Below are the degrees of spin polarisation near the Fermi level of 10 crystals that contain oxygen, as calculated using r2SCAN in the unnamed plane-wave code. The geometries used here are those obtained from an earlier relaxation with PBEsol. Unlike the other columns, the mean atomic mass is fixed by the formula and not calculated.

| crystal | structure | degree of spin polarisation (%) | mean atomic mass (u) |
|---|---|---|---|
| VPb2BiO6 | P4/mmm | 20 | 77.0 |
| VPb2SbO6 | P4/mmm | 84 | 68.3 |
| Ba2VBiO6 | Pm | 73 | 63.1 |
| NbRu2PbO6 | P4/mmm | 91 | 59.8 |
| Lu2TiCoO6 | Fm-3m | 88 | 55.3 |
| Ba2VAsO6 | Amm2 | 84 | 49.7 |
| CrSbO3 | P4mm | 84 | 44.4 |
| MoO2 | rutile | 100 | 42.6 |
| Ca2TiCrO6 | P4/mmm | 100 | 27.6 |
| Ca2TiVO6 | P4/mmm | 100 | 27.5 |

A higher mean atomic mass tends to go with a lower degree of spin polarisation near the Fermi level, although not in every case. NbRu2PbO6 and CrSbO3 are an exception: the mean atomic mass of NbRu2PbO6 is higher (59.8 u against 44.4 u), but its degree of spin polarisation near the Fermi level of 91 % is higher than that of CrSbO3 (84 %).